**Computed volume per atom and elastic constant C44 for crystals that contain yttrium**

The table below lists the volume per atom and elastic constant C44 of 9 crystals that contain yttrium, calculated with MACE-MPA-0 in MACE 0.3.16. Calculations such as these cannot establish that every crystal here can be made, and some of the crystals exist only on paper.

```
crystal    structure  volume per atom (Å³)  C44 (GPa)
KYMgN2         P-4m2                  21.1       6.12
YMnBi2        I4/mmm                  25.9      16.78
YPbPS         P4/mmm                  24.8      23.41
YCu        CsCl type                  21.3      39.76
Y2ZnO4           R3m                  14.9      49.20
YInO3            R32                  14.2      56.27
YTaMo4         F-43m                  18.3      56.59
LaYTi2O6       P-3m1                  13.6      67.90
YAlGaInO6         R3                  11.1      71.06
```

Among these crystals, YMnBi2 has the largest volume per atom, at 25.9 Å³, and YAlGaInO6 the smallest, at 11.1 Å³. The volume per atom and the elastic constant C44 tend to move in opposite directions: where the volume per atom is larger, the elastic constant C44 is mostly lower. The comparison of YPbPS with KYMgN2 departs from the trend: the volume per atom is 24.8 Å³ for YPbPS and 21.1 Å³ for KYMgN2, but the elastic constant C44 is 23.41 GPa and 6.12 GPa, so YPbPS has the higher value. KYMgN2 and YCu have nearly the same volume per atom, 21.1 Å³ and 21.3 Å³, but clearly different values of elastic constant C44, 6.12 GPa and 39.76 GPa. Splitting the table by whether the crystals contain oxygen gives a mean volume per atom of 13.4 Å³ for those 4 and 22.3 Å³ for the rest.